**Calculated density, minimum direct gap and volume per atom for a set of crystals of 5 elements**

For each of 10 crystals of 5 elements, we calculated the density, minimum direct gap and volume per atom with PBE, using VASP.

```
crystal        structure  density (g/cm³)  minimum direct gap (eV)  volume per atom (Å³)
LuScAlGaO6            Cm            5.997                     3.49                11.425
BaSrTiSnO6          Pmmm            6.030                     2.83                13.426
BaSr2Ti2SnO9        P3m1            5.700                     2.55                13.032
LiLaHfTiO6         F-43m            6.115                     2.41                12.713
Y4NbBi2SbO14        C2/m            6.478                     2.19                14.124
LaTiAlSnO6         F-43m            6.107                     2.13                11.650
Cs2CdFeSi6N6       Fm-3m            2.519                     1.94                28.287
BaSrSnPbO6          P3m1            5.585                     1.61                19.232
BaSrHfPbO6          Pmm2            7.721                     1.54                15.197
Zn4Cd2SnPbTe8         Pm            5.619                     1.32                33.856
```

There is a general trend for the volume per atom to fall as the minimum direct gap rises, although it does not hold for every crystal. The trend has exceptions. BaSrTiSnO6 has a larger minimum direct gap than LaTiAlSnO6 (2.83 eV against 2.13 eV), yet its volume per atom, 13.426 Å³, is larger than that of LaTiAlSnO6, 11.650 Å³. The same kind of exception appears for Cs2CdFeSi6N6 and BaSrHfPbO6. With 1.94 eV, Cs2CdFeSi6N6 has a larger minimum direct gap than BaSrHfPbO6, which has 1.54 eV. Even so, the volume per atom of Cs2CdFeSi6N6 (28.287 Å³) is larger than that of BaSrHfPbO6 (15.197 Å³). If we split the table into crystals that contain lead and those that do not, the 3 in the first group have a mean minimum direct gap of 1.49 eV and the rest a mean of 2.51 eV.